**Crystals of space group Pm: formation energy, density and volume per atom**

For 7 crystals of space group Pm, the formation energy, density and volume per atom were calculated with PBEsol, using the unnamed plane-wave code. The results are given in the following table.

```
crystal      formation energy (eV/atom)  density (g/cm³)  volume per atom (Å³)
GeSn2Pb4C                        0.4085             9.00                 26.56
Ga7SbAs8                        -0.1764             5.27                 23.80
Th3YP8                          -1.0943             7.00                 20.41
Nb3PtSi4                        -0.5010             8.08                 15.06
Ti2NbAl5Co4                     -0.3320             5.78                 13.39
Hf2Ta3NbC6                      -0.8117            12.99                 11.34
TaNbW2O8                        -2.2686             9.42                 11.30
```

Among these crystals the volume per atom is largest for GeSn2Pb4C (26.56 Å³) and smallest for TaNbW2O8 (11.30 Å³). A larger volume per atom mostly goes together with a higher formation energy in this table. Th3YP8 and Ti2NbAl5Co4 do not follow the tendency. The volume per atom is 20.41 Å³ for Th3YP8 and 13.39 Å³ for Ti2NbAl5Co4, so larger for Th3YP8, while the formation energy of Th3YP8 (-1.0943 eV/atom) is lower than that of Ti2NbAl5Co4 (-0.3320 eV/atom). With a volume per atom of 11.34 Å³, Hf2Ta3NbC6 is close to TaNbW2O8 (11.30 Å³). The formation energy of the two is nonetheless quite different, -0.8117 eV/atom for Hf2Ta3NbC6 and -2.2686 eV/atom for TaNbW2O8. Of the crystals listed, 4 contain niobium. Their mean volume per atom is 12.77 Å³, while that of the others is 23.59 Å³.